This table covers 11 films that contain sodium. The surface energy and mean nearest-neighbour distance shown for each were calculated with PET-OMAD-S, with UPET as the code.

| crystal | crystal structure | film | surface energy (J/m²) | mean nearest-neighbour distance (Å) |
|---|---|---|---|---|
| Na2MgSn(10-10) | P6_3/mmc | 13.0 Å | 0.76 | 3.01 |
| Na2CdSnTe4(100) | I-42m | 12.3 Å | 0.16 | 2.93 |
| Na2Se(110) | antifluorite | 14.5 Å | 0.37 | 2.89 |
| NaYS2(11-20) | R-3m | 6.0 Å | 0.99 | 2.67 |
| Na4SnS4(001) | P-42_1c | 10.5 Å | 0.38 | 2.57 |
| NaAlSeS(11-20) | R3m | 16.2 Å | 0.48 | 2.50 |
| NaBeAs(11-20) | P6_3/mmc | 3.8 Å | 0.82 | 2.30 |
| Na2TeO3(100) | Pma2 | 15.9 Å | 0.39 | 2.08 |
| NaScZn4N4(100) | P2/m | 11.5 Å | 0.73 | 2.05 |
| NaC(110) | I4_1/acd | 11.9 Å | 0.45 | 1.90 |
| NaReO4(001) | I4_1/a | 11.5 Å | 0.19 | 1.86 |

The highest surface energy in the table belongs to NaYS2(11-20) (0.99 J/m²), and the lowest to Na2CdSnTe4(100) (0.16 J/m²). Comparing the mean nearest-neighbour distance with the surface energy across the table shows no clear pattern. With mean nearest-neighbour distances of 2.08 Å and 2.05 Å, Na2TeO3(100) and NaScZn4N4(100) are almost level, but the surface energy separates them clearly: 0.39 J/m² against 0.73 J/m².